# Values of refractive index, density and maximum zone-centre phonon frequency without LO shift in crystals of three elements

The refractive index, density and maximum zone-centre phonon frequency without LO shift in this table rest on calculations with PBEsol in the unnamed plane-wave code and cover 14 crystals of three elements.

| crystal | long-wavelength refractive index | density (g/cm³) | max. phonon at Γ, no LO shift (cm⁻¹) |
|---|---|---|---|
| Cs2PdC2 (P-3m1) | 2.321 | 4.7 | 1825.98 |
| V2ZnO6 (C2) | 2.147 | 3.7 | 985.15 |
| Al5In3N8 (Pm) | 2.387 | 5.0 | 773.33 |
| CuScO2 (P6_3/mmc) | 2.471 | 4.7 | 739.91 |
| LiNbO2 (P6_3/mmc) | 2.923 | 5.8 | 703.98 |
| NaNbO3 (P4mm) | 2.327 | 4.4 | 645.88 |
| CaSnO3 (R-3) | 1.981 | 5.2 | 600.85 |
| SrTiO3 (Amm2) | 2.482 | 5.2 | 546.00 |
| Ba2GeO4 (I4/mmm) | 2.137 | 6.7 | 520.16 |
| Al5AsP4 (I-4) | 2.922 | 2.7 | 430.43 |
| Ba4ClF7 (Pm) | 1.614 | 4.9 | 334.19 |
| MgZn5Te6 (Pmm2) | 2.897 | 5.4 | 268.15 |
| Cs3Bi2Br9 (P-3m1) | 2.049 | 4.8 | 187.60 |
| InPbI3 (Cmcm) | 2.801 | 6.0 | 105.61 |

The table reveals no clear link between the density and the refractive index. The refractive index ranges from 1.614 for Ba4ClF7 to 2.923 for LiNbO2.